With SevenNet-l3i5 in SevenNet, the mean nearest-neighbour distance and surface energy were calculated for 10 films that contain copper. The table collects the results.

| crystal | crystal structure | film | mean nearest-neighbour distance (Å) | surface energy (J/m²) |
|---|---|---|---|---|
| Cu2PdPt(010) | C2/m | 4.1 Å | 2.5681 | 1.80 |
| Ni2Cu3(110) | I4/mmm | 7.0 Å | 2.4672 | 1.74 |
| CoCu2(001) | I4/mmm | 5.6 Å | 2.4698 | 1.26 |
| CuAgO2(010) | C2/m | 5.7 Å | 1.8283 | 1.20 |
| LaCu2Ge2(100) | I4/mmm | 4.2 Å | 2.5746 | 1.12 |
| Al2CuAg2(010) | Immm | 5.9 Å | 2.6291 | 1.11 |
| Lu4Zn2CuIr(10-10) | R-3m | 5.5 Å | 2.7419 | 0.90 |
| Ba2CuO3(100) | Immm | 7.6 Å | 2.1528 | 0.85 |
| CrCuSe2(11-20) | R3m | 7.4 Å | 2.3994 | 0.45 |
| GaCu2Bi(11-20) | P-6m2 | 4.1 Å | 2.4079 | 0.39 |

As far as this table goes, surface energy does not follow mean nearest-neighbour distance in any clear way. With mean nearest-neighbour distance values of 2.5681 Å and 2.5746 Å, Cu2PdPt(010) and LaCu2Ge2(100) are almost alike in this respect. Their surface energy, however, differs clearly, at 1.80 J/m² and 1.12 J/m². The largest mean nearest-neighbour distance in the table belongs to Lu4Zn2CuIr(10-10), at 2.7419 Å, and the smallest to CuAgO2(010), at 1.8283 Å.